Logged here are 8 crystals of three elements with their band gap and effective electron mass, computed at the PBE level using FLEUR. The geometries used here come from an earlier relaxation with PBEsol. The mean atomic mass given in the table is simply taken from the formula of each crystal.

```
crystal,structure,band gap (eV),mean atomic mass (u),electron mass (mₑ)
MgZnF4,Cmmm,5.008,27.61,0.5
ZnBeS2,P-4m2,3.102,34.63,0.4
Li4SO,P-43m,2.763,12.64,0.4
SiSn3O8,Immm,1.478,42.68,0.2
SiSn3O8,R-3,1.327,42.68,0.2
Y2InN3,P-3m1,1.314,55.78,0.4
Al2PbTe4,I422,0.907,110.22,0.2
AuBiF4,Cmmm,0.430,80.32,0.6
```

There is a general tendency in the table for a higher mean atomic mass to go with a smaller band gap, although it does not hold for every pair. MgZnF4 goes against this: its mean atomic mass is higher than that of Li4SO (27.61 u against 12.64 u), yet its band gap is larger (5.008 eV against 2.763 eV).